Logged here are 10 crystals that contain mercury with their volume per atom and density, computed at the PBEsol level using the unnamed plane-wave code. Unlike the other columns, the mean atomic mass is not a computed quantity but follows from the formula.

```
crystal        structure  volume per atom (Å³)  mean atomic mass (u)  density (g/cm³)
Al2HgSe2            R-3m                26.684                    82             5.13
HgPb2Cl6          I4/mmm                26.723                    92             5.71
In2HgS4           spinel                22.962                    80             5.77
CdHgS2               R3m                25.019                    94             6.26
Zn2CdHg3Se3S3       P31m                24.697                    98             6.60
HgSnPb2S4           P2/m                23.729                   108             7.54
Hg6Se5S               R3                28.239                   136             7.99
ZnNi2HgSb4         P-3m1                20.542                   109             8.79
HgTe              P6_422                30.650                   164             8.89
Zn2HgSn               Cm                20.074                   113             9.31
```

Density and mean atomic mass broadly go together here: a higher density usually comes with a higher mean atomic mass. It does not hold for In2HgS4 against Al2HgSe2: density 5.77 g/cm³ against 5.13 g/cm³, but mean atomic mass 80 u against 82 u, so the mean atomic mass of In2HgS4 is lower.

Why is Al2HgSe2 less dense than In2HgS4 when its atoms are heavier? Its volume per atom is 26.684 Å³, against 22.962 Å³, and that more than cancels the extra mass. Taking only the 3 crystals that contain zinc gives a mean density of 8.23 g/cm³. The rest of the table gives 6.76 g/cm³.

It should be kept in mind that calculations of this sort leave open whether all these crystals can be made, and that some are only hypothetical.